Listed below are 7 crystals of two elements together with their maximum zone-centre phonon frequency without LO shift and formation energy. These values were obtained from calculations with PBE performed in Quantum ESPRESSO 7.5.

```
crystal               max. phonon at Γ, no LO shift (cm⁻¹)  formation energy (eV/atom)
GePb7 (P-43m)                                       150.87                        0.27
Ga3Ag2 (P-3m1)                                      154.52                        0.05
SnPb (R-3m)                                          77.15                        0.04
CdAu3 (Cu3Au type)                                  133.36                       -0.13
Ba2Si (antifluorite)                                155.98                       -0.29
ZrO2 (fluorite)                                     549.75                       -3.37
AlF3 (ReO3 type)                                    622.91                       -3.60
```

On the whole, the maximum zone-centre phonon frequency without LO shift decreased as the formation energy increased, so that crystals with a higher formation energy mostly had a lower maximum zone-centre phonon frequency without LO shift. This did not hold for GePb7 and SnPb. The formation energy of GePb7, 0.27 eV/atom, exceeded that of SnPb, 0.04 eV/atom, but the maximum zone-centre phonon frequency without LO shift of GePb7 was higher, at 150.87 cm⁻¹ against 77.15 cm⁻¹. Of the crystals in the table, GePb7 had the highest formation energy, at 0.27 eV/atom, and AlF3 the lowest, at -3.60 eV/atom.